The table lists the minimum direct gap, formation energy and volume per atom of 20 crystals that contain magnesium, calculated with AM05 in SIESTA. The values of mean atomic mass were taken from the formulas and were not part of the computed results.

```
crystal	mean atomic mass (u)	minimum direct gap (eV)	formation energy (eV/atom)	volume per atom (Å³)
MgF2 (rutile)	20.8	6.67	-3.54	11.395
Mg4Al6SO12 (I-43m)	21.0	4.13	-2.77	14.006
MgTi2O5 (Cmc2_1)	25.0	2.85	-3.12	11.451
Mg3ZnO4 (Pm-3m)	25.3	3.26	-2.43	9.602
Mg3ZnO4 (P4/mmm)	25.3	3.43	-2.41	9.597
MgZnO2 (R-3m)	30.4	2.92	-2.06	9.612
MgZn2O3 (Cmc2_1)	33.8	1.74	-1.94	11.954
Mg2TaAlO6 (Fm-3m)	35.3	1.69	-2.51	10.938
Mg2ZrSnO6 (P4/mmm)	35.5	0.97	-2.03	13.272
Mg3ZnSn2O8 (R-3m)	36.0	1.19	-2.02	11.615
Mg4SbNCl2 (I-4m2)	38.0	0.63	-0.86	19.877
Mg4ZnHgO6 (P-3m1)	38.3	1.31	-2.10	10.307
RbMg4As2P (P4/mmm)	45.4	1.45	-0.63	25.632
MgSnS3 (Cm)	47.8	0.74	-0.64	22.327
BaMgHfTiO6 (F-43m)	48.4	1.63	-2.97	12.862
CsMg4As2P (P4/mmm)	51.4	1.43	-0.66	26.366
Mg3ZnSe4 (P4/mmm)	56.8	0.89	-1.04	20.220
MgCd2S3 (Immm)	57.6	0.68	-0.83	19.246
MgPbSeS (R3m)	85.6	1.21	-0.93	23.498
MgCd2HgSe4 (Cm)	95.7	0.70	-0.67	28.803
```

Among these crystals, the volume per atom reached its maximum of 28.803 Å³ for MgCd2HgSe4 and its minimum of 9.597 Å³ for Mg3ZnO4 (P4/mmm). On the whole, the volume per atom and the formation energy rose together: crystals whose volume per atom was larger mostly also had a higher formation energy. The trend was broken by BaMgHfTiO6 and MgZnO2: although the volume per atom was larger for BaMgHfTiO6 (12.862 Å³) than for MgZnO2 (9.612 Å³), the formation energy of BaMgHfTiO6 was lower, at −2.97 eV/atom against −2.06 eV/atom. Grouping the crystals showed that the 11 that contain oxygen had an average volume per atom of 11.383 Å³, while the remaining ones had an average of 21.929 Å³.